## Calculated mean nearest-neighbour distance, band gap and lattice parameter c for crystals of space group I-42d that contain arsenic

Calculated with LDA in VASP 6.6.1, the mean nearest-neighbour distance, band gap and lattice parameter c of 7 crystals of space group I-42d that contain arsenic are collected in the table below.

\begin{tabular}{lrrr}
\hline
crystal & mean nearest-neighbour distance (Å) & band gap (eV) & c (Å) \\
\hline
MgGeAs2 & 2.4639 & 0.7 & 10.987 \\
ZnSiAs2 & 2.3722 & 1.0 & 10.868 \\
CdSnAs2 & 2.6088 & 0.0 & 11.938 \\
CuAsN2 & 1.8736 & 0.0 & 8.495 \\
CdGeAs2 & 2.4792 & 0.0 & 11.282 \\
BeSnAs2 & 2.3316 & 0.6 & 11.185 \\
CdPbAs2 & 2.6326 & 0.0 & 12.302 \\
\hline
\end{tabular}

Where the lattice parameter c is larger, the mean nearest-neighbour distance is usually larger too. Compare BeSnAs2 with MgGeAs2: the lattice parameter c is 11.185 Å against 10.987 Å, while the mean nearest-neighbour distance is 2.3316 Å against 2.4639 Å, so BeSnAs2 has the smaller mean nearest-neighbour distance despite the larger lattice parameter c.